Ionisation energy, minimum direct gap and electron affinity of films with (11-20) faces

Listed below are the ionisation energy, minimum direct gap and electron affinity of 9 films with (11-20) faces, as calculated with PBE in VASP 6.6.1. For the crystal structures, a prior relaxation with PBEsol was used.

```
crystal          crystal structure              film  ionisation energy (eV)  minimum direct gap (eV)  electron affinity (eV)
In3As2P(11-20)                P3m1             8.5 Å                    4.99                      1.0                     4.0
SnC(11-20)                wurtzite   8.9 Å, H-capped                    4.65                      2.2                     2.4
Cd2PI(11-20)                   R3m             4.3 Å                    5.65                      2.5                     3.4
AlTlSeS(11-20)                 R3m             7.3 Å                    5.46                      1.3                     4.3
Ge(11-20)                 P6_3/mmc  12.0 Å, H-capped                    4.36                      1.0                     3.5
BaHfN2(11-20)                  R3m             9.1 Å                    2.85                      0.5                     2.4
LiCuBrCl(11-20)               P3m1             7.8 Å                    5.26                      2.4                     2.8
Pb2SeS(11-20)                 R-3m             8.5 Å                    4.60                      1.3                     3.4
AlInP2(11-20)                 P3m1             4.0 Å                    5.76                      2.2                     3.7
```

Of all entries, AlInP2(11-20) has the highest ionisation energy (5.76 eV) and BaHfN2(11-20) the lowest (2.85 eV). Crystals with a higher ionisation energy mostly have a larger minimum direct gap as well, though the rule does not hold for every pair. For In3As2P(11-20) and Pb2SeS(11-20) the tendency is reversed: ionisation energy 4.99 eV against 4.60 eV, minimum direct gap 1.0 eV against 1.3 eV, so In3As2P(11-20) has the higher ionisation energy but the smaller minimum direct gap.